**Computed Debye temperature, Poisson's ratio, lattice thermal conductivity at 300 K and elastic constant C12 across crystals that contain nitrogen**

None of the values below were measured. The Debye temperature, Poisson's ratio, lattice thermal conductivity at 300 K and elastic constant C12 of these 6 crystals that contain nitrogen were calculated with PET-OMAD-S in UPET 0.3.1.

| crystal | elastic Debye temperature (K) | Poisson's ratio | lattice thermal conductivity at 300 K (W/(m K)) | C12 (GPa) |
|---|---|---|---|---|
| ScAl2N3 (I-4m2) | 678 | 0.32 | 102.60 | 66.87 |
| AlGa3InN5 (R3m) | 559 | 0.28 | 61.68 | 107.39 |
| GaInB2N4 (I-4) | 771 | 0.26 | 32.65 | 160.85 |
| AlN (zinc blende) | 898 | 0.25 | 309.65 | 149.80 |
| SrZn2N2 (P-3m1) | 508 | 0.22 | 8.65 | 56.76 |
| Ca3SbN (Pm-3m) | 435 | 0.16 | 5.93 | 24.61 |

By and large, the higher the Debye temperature, the higher the elastic constant C12. Not every pair fits. With a Debye temperature of 678 K, ScAl2N3 is ahead of AlGa3InN5 at 559 K, but its elastic constant C12 of 66.87 GPa is lower than the 107.39 GPa of AlGa3InN5.